# Calculated elastic constant C11 and formation energy of crystals of space group R3m

Here 6 crystals of space group R3m are compared by their elastic constant C11 and formation energy, each value calculated with LDA as implemented in CP2K 2026.2.

| crystal | C11 (GPa) | formation energy (eV/atom) |
|---|---|---|
| GaInSeS | 93.82 | −0.5944 |
| Al2SbAs | 117.42 | −0.3110 |
| BiSb3Se6 | 102.43 | −0.2541 |
| BiAsTe2S | 100.25 | −0.1777 |
| GeSb2Te3Se | 92.85 | −0.1403 |
| InBAsP | 137.40 | 0.1290 |

At the top of the range stands InBAsP, with a formation energy of 0.1290 eV/atom. At the bottom stands GaInSeS, with −0.5944 eV/atom. No clear connection between formation energy and elastic constant C11 can be read from these values. The 3 crystals that contain selenium have a mean formation energy of −0.3296 eV/atom. The others average −0.1199 eV/atom.